**Computed density of states near the Fermi level and work function of films with (110) faces**

Computed values of the density of states near the Fermi level and work function are given for 11 films with (110) faces. We used optB86b-vdW within VASP 6.6.1. The crystal structures were relaxed beforehand with PBEsol.

\begin{tabular}{lrrrr}
\hline
crystal & crystal structure & film & DOS within 0.2 eV of the Fermi level (states/eV per atom) & work function (eV) \\
\hline
NiGe(110) & Pnma & 8.7 Å & 0.46 & 4.64 \\
InN(110) & rock salt & 8.2 Å & 0.24 & 4.70 \\
Hf(110) & fcc & 14.0 Å & 1.39 & 3.52 \\
Li2MgTl(110) & Heusler & 7.1 Å & 0.38 & 3.75 \\
MnCo(110) & CsCl type & 6.0 Å & 1.23 & 4.92 \\
Al2Pt(110) & antifluorite & 10.4 Å & 0.45 & 4.68 \\
AlNi(110) & CsCl type & 12.1 Å & 0.47 & 4.91 \\
Ru(110) & fcc & 5.3 Å & 1.37 & 4.83 \\
MgAu(110) & CsCl type & 13.8 Å & 0.29 & 4.26 \\
Ta2N(110) & I4\_1/amd & 6.2 Å & 0.84 & 3.92 \\
NbWC2(110) & P4/mmm & 4.4 Å & 0.55 & 4.09 \\
\hline
\end{tabular}

MnCo(110) has the largest work function in the table, at 4.92 eV. Hf(110) has the smallest, at 3.52 eV. In this set, the work function does not follow the density of states near the Fermi level in any clear way. Hf(110) and Ru(110) have nearly the same density of states near the Fermi level, at 1.39 states/eV per atom and 1.37 states/eV per atom. Their work functions differ clearly, at 3.52 eV and 4.83 eV.